The table below lists the shear modulus, elastic constant C44 and density of 15 crystals of space group Pm-3m. All values were calculated with MACE-MPA-0 using MACE.

| crystal | shear modulus (GPa) | C44 (GPa) | density (g/cm³) |
|---|---|---|---|
| ScGe4Sn3 | 11.9 | 2.4 | 6.1 |
| Ba3ZnO | 15.2 | 15.7 | 4.9 |
| Li3InB | 16.3 | 7.9 | 3.0 |
| Ca4Te3Se | 26.7 | 22.7 | 4.1 |
| Ca3CO | 34.1 | 29.2 | 2.6 |
| As | 43.5 | 23.0 | 6.1 |
| Ta4C | 50.7 | 51.1 | 15.3 |
| Hf4O | 54.5 | 80.5 | 13.5 |
| ZrIn3N4 | 69.6 | 78.8 | 7.8 |
| SrB6 | 90.9 | 63.1 | 3.5 |
| Mg3CuO4 | 97.9 | 111.8 | 4.3 |
| LaB6 | 104.3 | 77.2 | 4.6 |
| V3WC4 | 171.9 | 131.6 | 8.5 |
| Zr4C3N | 189.8 | 182.9 | 6.7 |
| Hf3WC4 | 214.9 | 195.9 | 13.4 |

Among the crystals in the table, Hf3WC4 has the highest shear modulus (214.9 GPa), and ScGe4Sn3 has the lowest shear modulus (11.9 GPa). If we compare the elastic constant C44 with the shear modulus, we see a general tendency for a higher elastic constant C44 to come with a higher shear modulus. An exception is Hf4O. Its elastic constant C44 (80.5 GPa) is higher than that of SrB6 (63.1 GPa), while its shear modulus (54.5 GPa) is lower than that of SrB6 (90.9 GPa). Among the crystals, 5 contain carbon. Their mean shear modulus is 132.3 GPa, against 53.1 GPa for the other crystals.